**Calculated Debye temperature and Young's modulus for crystals that contain zirconium**

We have now calculated the Debye temperature and Young's modulus for 14 crystals that contain zirconium, using MACE-MPA-0 in MACE, and the results are collected in the table.

```
crystal	elastic Debye temperature (K)	Young's modulus (GPa)
ZrTiV2O8 (P1)	552.30	166
Zr2NbSiC4 (P3m1)	355.79	93
ZrSnPb2O6 (P4/mmm)	408.70	192
ZrHf3Al12 (Amm2)	478.90	199
Zr2Si3O10 (Imm2)	328.27	40
ZrHf3C3N (Pmmm)	602.06	493
ZrGeO4 (P2/c)	362.40	88
ZrPb2 (Cmcm)	187.72	80
Zr3TiPd4Sn4 (P-43m)	285.14	118
ZrNbVN3 (I4mm)	559.26	260
ZrHfCo4Si4 (Cmmm)	507.53	257
Zr6FeTeS (P-6)	328.40	133
ZrNbSi2Ge2 (C2)	513.59	253
ZrPtSiGe (Pmm2)	309.39	141
```

The Debye temperature ranges from 187.72 K for ZrPb2 up to 602.06 K for ZrHf3C3N. On the whole, the Young's modulus follows the Debye temperature upward, although some crystals may not fit the trend. The trend does not hold for ZrGeO4 compared with ZrPtSiGe. With 362.40 K against 309.39 K, ZrGeO4 has the higher Debye temperature, but its Young's modulus of 88 GPa is lower than that of ZrPtSiGe, which is 141 GPa. The 3 crystals that contain hafnium have a mean Debye temperature of 529.50 K, compared with 381.00 K for the rest.

These calculations don't settle whether each crystal can be made. A few of them exist only on paper so far.